**Summary of lattice parameter a, maximum atomic spin moment and density of states near the Fermi level in crystals of the CsCl type**

Using VASP with optB86b-vdW, we computed the lattice parameter a, maximum atomic spin moment and density of states near the Fermi level of 10 crystals of the CsCl type. The table summarizes the results.

```json
[
  {"crystal": "MnPt", "a (Å)": 3.10, "max. spin moment of an atom (μB)": 3.84, "DOS within 0.2 eV of the Fermi level (states/eV per atom)": 0.6},
  {"crystal": "MnPd", "a (Å)": 3.09, "max. spin moment of an atom (μB)": 3.90, "DOS within 0.2 eV of the Fermi level (states/eV per atom)": 0.6},
  {"crystal": "FePd", "a (Å)": 3.02, "max. spin moment of an atom (μB)": 3.03, "DOS within 0.2 eV of the Fermi level (states/eV per atom)": 1.5},
  {"crystal": "MnZn", "a (Å)": 2.96, "max. spin moment of an atom (μB)": 2.79, "DOS within 0.2 eV of the Fermi level (states/eV per atom)": 0.6},
  {"crystal": "MnAl", "a (Å)": 2.93, "max. spin moment of an atom (μB)": 1.84, "DOS within 0.2 eV of the Fermi level (states/eV per atom)": 1.0},
  {"crystal": "ZnFe", "a (Å)": 2.90, "max. spin moment of an atom (μB)": 2.04, "DOS within 0.2 eV of the Fermi level (states/eV per atom)": 1.1},
  {"crystal": "MnCo", "a (Å)": 2.83, "max. spin moment of an atom (μB)": 2.75, "DOS within 0.2 eV of the Fermi level (states/eV per atom)": 0.9},
  {"crystal": "FeNi", "a (Å)": 2.82, "max. spin moment of an atom (μB)": 2.69, "DOS within 0.2 eV of the Fermi level (states/eV per atom)": 1.6},
  {"crystal": "FeCo", "a (Å)": 2.81, "max. spin moment of an atom (μB)": 2.69, "DOS within 0.2 eV of the Fermi level (states/eV per atom)": 0.8},
  {"crystal": "MnFe", "a (Å)": 2.79, "max. spin moment of an atom (μB)": 1.61, "DOS within 0.2 eV of the Fermi level (states/eV per atom)": 1.2}
]
```

The largest maximum atomic spin moment in the table belongs to MnPd (3.90 μB), the smallest to MnFe (1.61 μB). Broadly, a larger lattice parameter a goes with a larger maximum atomic spin moment in this set. MnAl runs against this trend: its lattice parameter a is larger than that of FeNi (2.93 Å against 2.82 Å), yet its maximum atomic spin moment, at 1.84 μB, is smaller than the 2.69 μB of FeNi.